### Maximum zone-centre phonon frequency without LO shift, minimum optical phonon frequency and mean nearest-neighbour distance in a set of crystals that contain zinc

The table gives calculated maximum zone-centre phonon frequency without LO shift, minimum optical phonon frequency and mean nearest-neighbour distance for 12 crystals that contain zinc. The calculations were done in MACE at the MACE-MPA-0 level.

```
crystal     structure  max. phonon at Γ, no LO shift (cm⁻¹)  min. optical phonon at Γ (cm⁻¹)  mean nearest-neighbour distance (Å)
SrTaZn4Sb4       P2/m                                 164.6                             21.2                                 2.77
Zn2TeSe           R3m                                 192.0                             44.6                                 2.54
ZnAl2Ni        P2_1/m                                 316.9                             88.3                                 2.45
Zn3PbS4          P3m1                                 312.1                             14.0                                 2.42
MgZn2HgS4        P3m1                                 357.5                             30.7                                 2.41
MgZn4SeS4         R3m                                 360.1                             43.3                                 2.39
ScZnAuC2        P-4m2                                 405.6                           -148.4                                 2.26
ZnSnO2           C2/m                                 547.5                           -197.5                                 2.13
Nd2TiZnO6      P4/mmm                                 682.2                           -152.7                                 2.08
ZnCr6GeC2      P4/mmm                                 671.3                             65.1                                 2.08
ZnGaAuO4          R3m                                 486.8                           -192.4                                 2.03
ZnSiN2          P-6m2                                 622.2                           -444.5                                 1.95
```

The mean nearest-neighbour distance ranges from 1.95 Å for ZnSiN2 up to 2.77 Å for SrTaZn4Sb4. Most of the time, the crystals whose mean nearest-neighbour distance is larger are the ones whose maximum zone-centre phonon frequency without LO shift is lower. Nd2TiZnO6 and ZnSiN2 depart from this pattern. The mean nearest-neighbour distance is larger for Nd2TiZnO6 (2.08 Å) than for ZnSiN2 (1.95 Å), yet the maximum zone-centre phonon frequency without LO shift of Nd2TiZnO6, at 682.2 cm⁻¹, is higher than the 622.2 cm⁻¹ found for ZnSiN2. The phonon table uses negative numbers for imaginary frequencies. Where one of these shows up, the structure is not stable in this form.